We calculated the mean nearest-neighbour distance, density and elastic constant C11 for 9 crystals of two elements with vdW-DF in SIESTA. The results are given in the table.

```
crystal               mean nearest-neighbour distance (Å)  density (g/cm³)  C11 (GPa)
LiMg (CsCl type)                                    2.991             1.26         35
LiAg (CsCl type)                                    2.787             5.72         57
ZnCu (CsCl type)                                    2.615             7.77         97
Mg2Si (antifluorite)                                2.785             1.92        115
ZnO (zinc blende)                                   2.029             5.25        173
TaCo3 (Cu3Au type)                                  2.600            11.94        347
Co3Mo (Cu3Au type)                                  2.565             9.49        367
Si3N4 (P6_3/m)                                      1.758             3.06        387
OsS2 (Pa-3)                                         2.373             8.80        393
```

At one end of the range stood OsS2, with an elastic constant C11 of 393 GPa, the highest elastic constant C11 in the table. At the other end stood LiMg, with 35 GPa. As a rule, though not without exceptions, the crystals with the larger mean nearest-neighbour distance were those with the lower elastic constant C11. This did not hold for Co3Mo and ZnO. Although the mean nearest-neighbour distance was larger for Co3Mo (2.565 Å) than for ZnO (2.029 Å), the elastic constant C11 of Co3Mo (367 GPa) was higher than that of ZnO (173 GPa). A useful comparison was that of ZnCu with TaCo3. Their mean nearest-neighbour distances of 2.615 Å and 2.600 Å were almost equal, while their elastic constants C11 of 97 GPa and 347 GPa were not.